For 17 crystals of three elements, we calculated the band gaps with SCAN, using GPAW 26.7.0. The results are collected in the table below. Prior to these calculations, the structures were relaxed with HSE06. The mean atomic mass in the table is not a result of the calculations but follows directly from the formula.

| crystal | band gap (eV) | mean atomic mass (u) |
|---|---|---|
| Sn4Se7S (R3m) | 0.66 | 88.3 |
| Li2SnTe3 (Cm) | 0.28 | 85.9 |
| InAgS2 (I-42d) | 0.75 | 71.7 |
| Ga2TeSe2 (P1) | 1.48 | 85.0 |
| GaAgO2 (P6_3/mmc) | 1.02 | 52.4 |
| BaSnO3 (cubic perovskite) | 1.59 | 60.8 |
| Li2SnTe3 (Imm2) | 0.63 | 85.9 |
| Ba2MgS3 (P-3m1) | 2.33 | 65.9 |
| Sn2SeS3 (R-3m) | 1.08 | 68.8 |
| SrBi2O6 (P-31m) | 1.88 | 66.8 |
| TiSiO4 (F-43m) | 4.72 | 23.3 |
| GaCuO2 (R-3m) | 1.21 | 41.3 |
| ScAgS2 (I-42d) | 2.06 | 54.2 |
| HfGeO4 (I4_1/amd) | 5.05 | 52.5 |
| HfTiO4 (I4_1md) | 2.85 | 48.4 |
| HfSiO4 (F-43m) | 5.33 | 45.1 |
| AlAgO2 (P6_3/mmc) | 1.87 | 41.7 |

In general, the mean atomic mass is lower where the band gap is larger, with some exceptions. An example that departs from the trend is Ba2MgS3. Its band gap of 2.33 eV lies above the 1.21 eV of GaCuO2, yet its mean atomic mass is higher: 65.9 u against 41.3 u.

The band gap ranges from 0.28 eV for Li2SnTe3 (Cm) to 5.33 eV for HfSiO4. A mean band gap of 4.41 eV is found for the 3 crystals that contain hafnium, compared with 1.54 eV for the rest.